In this exercise we work with 12 crystals of space group Amm2, whose density and formation energy were computed at the PBEsol level in GPAW. The mean atomic mass is not a calculated result: it follows directly from the formula.

| crystal | mean atomic mass (u) | density (g/cm³) | formation energy (eV/atom) |
|---|---|---|---|
| NiIrGe | 108 | 13.6 | -0.1625 |
| PtIrRuMo3 | 129 | 14.7 | -0.1450 |
| Au4SiPbSb4 | 151 | 10.0 | 0.1673 |
| Ca2ZrTiO6 | 32 | 4.1 | -3.2108 |
| SnPbO3 | 75 | 9.1 | -1.4575 |
| Ba2TiSnO6 | 54 | 6.6 | -2.7439 |
| TiMoSi4 | 43 | 5.1 | -0.4195 |
| ZrSnPb2O6 | 72 | 8.5 | -2.0104 |
| InAuSn | 144 | 10.0 | -0.2254 |
| Co3Pd2PtSi3 | 74 | 10.0 | -0.5419 |
| Zr2Pb2Te3Se3 | 122 | 6.4 | -0.6729 |
| Si4GeC3 | 28 | 3.6 | 0.2036 |

Mean atomic mass and density tend to move together here, a higher mean atomic mass mostly coming with a higher density. Compare Zr2Pb2Te3Se3 with Co3Pd2PtSi3. With 122 u against 74 u, Zr2Pb2Te3Se3 has the higher mean atomic mass, and still its density is lower: 6.4 g/cm³ against 10.0 g/cm³. Density is the mean atomic mass divided by the volume per atom. For Zr2Pb2Te3Se3 the volume per atom is 31.650 Å³, against 12.364 Å³ for Co3Pd2PtSi3, which is enough to make Zr2Pb2Te3Se3 the less dense crystal even though its atoms are heavier.

As for making these crystals, the calculations leave the question open. Some of them exist only on paper.